## Results for crystals that contain cadmium: band gaps

For 11 crystals that contain cadmium, the table gives the band gaps. These are calculated values, obtained with PBEsol+D3 in GPAW. All calculations start from structures relaxed with PBE. Only the mean atomic mass is not a calculated result. It is obtained from the chemical formula. Band gaps from PBEsol+D3 are usually on the small side compared with measured values.

```
crystal            band gap (eV)  mean atomic mass (u)
Al2GaInCd2O8 (Pm)           0.81                    42
CdSeO4 (Cmcm)               1.61                    43
CdSnF6 (R-3)                3.73                    43
MgCdS2 (R3m)                1.71                    50
Mg2CdAsP (P3m1)             0.50                    53
Cd2AsCl (R-3m)              0.00                    84
Mg2CdHgSe4 (Pmm2)           0.79                    85
CdPbS2 (R3m)                1.31                    96
Zn3CdHg2Se6 (Cm)            0.00                    99
InCd (Cmmm)                 0.00                   114
InCd (CsCl type)            0.00                   114
```

The mean atomic mass and the band gap tend to move in opposite directions, so a higher mean atomic mass usually comes with a smaller band gap. The trend does not hold for MgCdS2 and Al2GaInCd2O8. With 50 u against 42 u, MgCdS2 has the higher mean atomic mass, and still its band gap, at 1.71 eV, is larger than that of Al2GaInCd2O8, at 0.81 eV.